Here we look at 11 sheets that contain antimony. For each one, the electron affinity and ionisation energy were computed with HSE06@PBE, using GPAW 26.7.0, and the results are collected in the table. Before these calculations, the crystal structures had been relaxed with a different method, PBE+D3(BJ).

| crystal | form | electron affinity (eV) | ionisation energy (eV) |
|---|---|---|---|
| Bi2Sb4Te6Se3 | single layer | 4.07 | 5.22 |
| BiSb3Te5Se | single layer | 4.07 | 5.11 |
| Sb2Te3 | single layer | 3.83 | 5.03 |
| Sb2Se3 | single layer | 4.12 | 5.48 |
| Bi2Sb2Te5Se | 2 layers | 4.34 | 4.93 |
| BiSbTe3 | 2 layers | 4.16 | 4.87 |
| SbAsI6 | single layer | 3.69 | 6.39 |
| Bi2SbAsTe5Se | single layer | 4.27 | 5.19 |
| Bi5SbTe9 | 2 layers | 4.21 | 5.00 |
| SbBr3 | 2 layers | 3.99 | 7.07 |
| BiSbTe2Se | 2 layers | 4.31 | 4.99 |

As a rough rule, crystals with a larger electron affinity tend to have a lower ionisation energy. The trend breaks for Sb2Se3 and Sb2Te3: Sb2Se3 has a larger electron affinity (4.12 eV, against 3.83 eV for Sb2Te3), but the ionisation energy of Sb2Se3 is higher, at 5.48 eV against 5.03 eV. A second case worth looking at involves Bi2SbAsTe5Se and BiSbTe3. Here Bi2SbAsTe5Se has the larger electron affinity, with 4.27 eV against 4.16 eV for BiSbTe3. Its ionisation energy, however, is higher, at 5.19 eV compared with 4.87 eV for BiSbTe3. A mean electron affinity of 4.20 eV for the 7 crystals that contain bismuth stands against 3.91 eV for all the others. For electron affinity, the table runs from 3.69 eV for SbAsI6 up to 4.34 eV for Bi2Sb2Te5Se.